### Table of calculated surface energy and mean nearest-neighbour distance for films with (100) faces that contain phosphorus

For 9 films with (100) faces that contain phosphorus, the surface energy and mean nearest-neighbour distance given in the table were obtained from PET-MAD-S 1.6+D3(BJ) calculations performed with UPET.

```
crystal         crystal structure   film  surface energy (J/m²)  mean nearest-neighbour distance (Å)
GaRu2P(100)                  P2_1  9.4 Å                   2.64                                 2.32
AlGa2P3(100)                I-4m2  7.7 Å                   1.08                                 2.33
Al5As3P2(100)               I-4m2  7.9 Å                   1.04                                 2.38
Al2BAsP2(100)               I-4m2  9.1 Å                   1.04                                 2.19
Al2GaAs2P(100)               Imm2  8.0 Å                   0.99                                 2.37
Al2GaP3(100)                I-4m2  3.9 Å                   0.91                                 2.29
Ga3As2P(100)               Pmn2_1  7.9 Å                   0.88                                 2.38
BaZnPF(100)                P4/nmm  8.3 Å                   0.87                                 2.45
In3As2P(100)                I-4m2  6.4 Å                   0.79                                 2.58
```

- A lower surface energy is mostly found in crystals whose mean nearest-neighbour distance is larger.
- Not all pairs follow the trend. For Al5As3P2(100), the mean nearest-neighbour distance is larger than for Al2GaP3(100) (2.38 Å against 2.29 Å), while the surface energy of Al5As3P2(100) (1.04 J/m²) is higher than that of Al2GaP3(100) (0.91 J/m²).
- The mean nearest-neighbour distance is largest for In3As2P(100) (2.58 Å) and smallest for Al2BAsP2(100) (2.19 Å).
- GaRu2P(100) and AlGa2P3(100) are almost equal in mean nearest-neighbour distance, at 2.32 Å and 2.33 Å, but their surface energies of 2.64 J/m² and 1.08 J/m² are clearly distinct.